Each row of the table corresponds to one of 9 sheets that contain antimony and gives its ionisation energy, mean nearest-neighbour distance and electron affinity. The values were calculated with PBE+D3(BJ) using the unnamed plane-wave code.

\begin{tabular}{lrrrr}
\hline
crystal & form & ionisation energy (eV) & mean nearest-neighbour distance (Å) & electron affinity (eV) \\
\hline
Bi3SbTe6 & single layer & 5.194 & 3.06 & 4.26 \\
Bi2Sb4Te9 & single layer & 5.020 & 3.03 & 4.20 \\
Sb2Te2Se & 2 layers & 4.718 & 2.98 & 4.33 \\
ScSbTe3 & single layer & 5.190 & 2.91 & 4.76 \\
Bi2Sb2Te3Se3 & 2 layers & 5.006 & 2.90 & 4.63 \\
Sb2TeSeS & 3 layers & 5.265 & 2.79 & 4.74 \\
Sb4Se3S3 & 3 layers & 5.216 & 2.72 & 4.98 \\
Sb2S3 & 3 layers & 5.383 & 2.53 & 4.16 \\
BiSbN2F2 & 2 layers & 6.462 & 2.10 & 4.61 \\
\hline
\end{tabular}

In general, the mean nearest-neighbour distance runs against the ionisation energy: where the ionisation energy is higher, the mean nearest-neighbour distance is usually smaller. Set against Bi2Sb2Te3Se3, Bi3SbTe6 breaks the pattern: with 5.194 eV its ionisation energy is higher than the 5.006 eV of Bi2Sb2Te3Se3, but with 3.06 Å its mean nearest-neighbour distance is larger than the 2.90 Å of Bi2Sb2Te3Se3. Of all entries, Bi3SbTe6 has the largest mean nearest-neighbour distance, at 3.06 Å, while BiSbN2F2 has the smallest mean nearest-neighbour distance, at 2.10 Å.